**Crystals of space group Pnnm: maximum zone-centre phonon frequency without LO shift, formation energy, lattice parameter a and minimum optical phonon frequency**

Using MACE and MACE-MPA-0, we calculated the maximum zone-centre phonon frequency without LO shift, formation energy, lattice parameter a and minimum optical phonon frequency of 13 crystals of space group Pnnm, and the table that follows lists them for each crystal.

| crystal | max. phonon at Γ, no LO shift (cm⁻¹) | formation energy (eV/atom) | a (Å) | min. optical phonon at Γ (cm⁻¹) |
|---|---|---|---|---|
| CuAuSn2 | 189.36 | -0.11 | 5.32 | 25 |
| CoPdSn2 | 201.52 | -0.22 | 5.50 | 33 |
| CuPdSn2 | 206.96 | -0.28 | 5.29 | 43 |
| CuPtSn2 | 209.90 | -0.34 | 5.24 | 44 |
| LaAuSe2 | 214.95 | -1.29 | 6.68 | 30 |
| CoNiSn2 | 225.00 | -0.11 | 5.17 | 58 |
| FeTe2 | 253.09 | -0.21 | 5.23 | 91 |
| LaAuS2 | 329.23 | -1.42 | 6.40 | 44 |
| MgNb2S4 | 394.94 | -1.26 | 5.77 | 58 |
| MgGe2B2 | 603.76 | 0.27 | 5.81 | 70 |
| MgSi2B2 | 610.95 | 0.11 | 5.62 | 98 |
| Mg3B2Se6 | 678.26 | -0.70 | 5.98 | 48 |
| Mg3B2S6 | 792.11 | -0.95 | 5.66 | 69 |

As a rule, though not without exceptions, the crystals whose maximum zone-centre phonon frequency without LO shift is higher are also those whose minimum optical phonon frequency is higher. You can see an exception in Mg3B2Se6 and FeTe2: Mg3B2Se6 has the higher maximum zone-centre phonon frequency without LO shift of the two, 678.26 cm⁻¹ compared with 253.09 cm⁻¹, and still its minimum optical phonon frequency (48 cm⁻¹) is lower than that of FeTe2 (91 cm⁻¹). Of all the crystals here, MgSi2B2 has the highest minimum optical phonon frequency (98 cm⁻¹), while CuAuSn2 has the lowest (25 cm⁻¹). A mean minimum optical phonon frequency of 33 cm⁻¹ is found for the 3 crystals that contain gold, against 61 cm⁻¹ for all the others.